**Calculated elastic constant C11, entropy at 298 K and heat capacity at 300 K of crystals with the zinc-blende structure**

The table lists the elastic constant C11, entropy at 298 K and heat capacity at 300 K of 7 crystals with the zinc-blende structure. All values were calculated with PBEsol in Quantum ESPRESSO 7.5.

| crystal | C11 (GPa) | entropy at 298 K (J/(K·mol of atoms)) | isobaric heat capacity at 300 K (J/(K·mol of atoms)) |
|---|---|---|---|
| SiC | 390 | 9 | 13.61 |
| GeC | 326 | 14 | 16.51 |
| BSb | 193 | 21 | 18.73 |
| ZnO | 172 | 23 | 20.10 |
| SiGe | 140 | 26 | 21.59 |
| AlP | 128 | 21 | 20.65 |
| GeSn | 82 | 39 | 23.81 |

The highest elastic constant C11 belongs to SiC (390 GPa), the lowest elastic constant C11 to GeSn (82 GPa). As a rule, a higher elastic constant C11 comes with a lower heat capacity at 300 K here, with some exceptions. Compare SiGe and AlP. The elastic constant C11 is 140 GPa for SiGe and 128 GPa for AlP, so SiGe has the higher elastic constant C11. Still, its heat capacity at 300 K of 21.59 J/(K·mol of atoms) is higher than the 20.65 J/(K·mol of atoms) of AlP.